### Computed density of states near the Fermi level and substitution energy across fluorine-doped crystals

Below are the density of states near the Fermi level and substitution energy for 9 fluorine-doped crystals, calculated with PBEsol as implemented in VASP.

| crystal | crystal structure | defect | DOS within 0.4 eV of the Fermi level (states/eV per atom) | substitution energy (eV) |
|---|---|---|---|---|
| Y2BiO2 | I4/mmm | F-doped, −0.75% biaxial strain in the (001) plane, cell of 25 atoms | 0.120 | 0.1 |
| Ba2TiTaO6 | P4/mmm | F-doped, cell of 30 atoms | 0.250 | 0.0 |
| TaNb3N4 | P-6m2 | F-doped, cell of 32 atoms | 0.261 | 2.5 |
| TaN | NiAs type | F-doped, −1.5% biaxial strain in the (0001) plane, cell of 36 atoms | 0.280 | 1.4 |
| TiTaC2 | R-3m | F-doped, cell of 28 atoms | 0.296 | -2.0 |
| TaMoCN | R3m | F-doped, cell of 28 atoms | 0.384 | -1.6 |
| TiN | I4/mmm | F-doped, +0.75% biaxial strain in the (001) plane, cell of 32 atoms | 0.408 | -0.3 |
| CoPdSO | R3m | F-doped, cell of 28 atoms | 0.462 | -0.7 |
| Ti8C5 | R-3m | F-doped, cell of 26 atoms | 0.509 | -2.3 |

On the whole, a higher substitution energy goes along with a lower density of states near the Fermi level in this set. The trend breaks for F-doped TaNb3N4 relative to F-doped Y2BiO2, where a higher substitution energy (2.5 eV rather than 0.1 eV) comes with a density of states near the Fermi level that is higher, namely 0.261 states/eV per atom rather than 0.120 states/eV per atom. The density of states near the Fermi level is highest for F-doped Ti8C5, at 0.509 states/eV per atom, and lowest for F-doped Y2BiO2, at 0.120 states/eV per atom.

Each defect is neutral, and its energy is computed for atoms exchanged with the pure elements.